The table below lists the volume per atom and density of 9 crystals of space group P6_3/mmc, calculated with PBE in the unnamed plane-wave code. The calculations do not produce the mean atomic mass, which is determined by the formula of each crystal.

```
crystal  mean atomic mass (u)  volume per atom (Å³)  density (g/cm³)
Ca                      40.08                 42.23              1.6
CuSb3                  107.21                 26.16              6.8
RuSe3                   84.50                 24.16              5.8
Ca2Sn2N                 66.32                 23.89              4.6
Hf3Be                  136.12                 18.98             11.9
TlOs2                  194.95                 17.19             18.8
ZrOs3                  165.48                 15.88             17.3
CaInH3                  31.58                 14.08              3.7
MgO3                    18.08                 13.71              2.2
```

Sorting the table by mean atomic mass shows the density generally increasing as well, with some exceptions. For Ca and CaInH3 the pattern is reversed: Ca has the higher mean atomic mass (40.08 u vs 31.58 u) but the lower density (1.6 g/cm³ vs 3.7 g/cm³). The heavier atoms of Ca are outweighed by the space they occupy: the volume per atom is 42.23 Å³ for Ca and 14.08 Å³ for CaInH3. This is why Ca is less dense than CaInH3.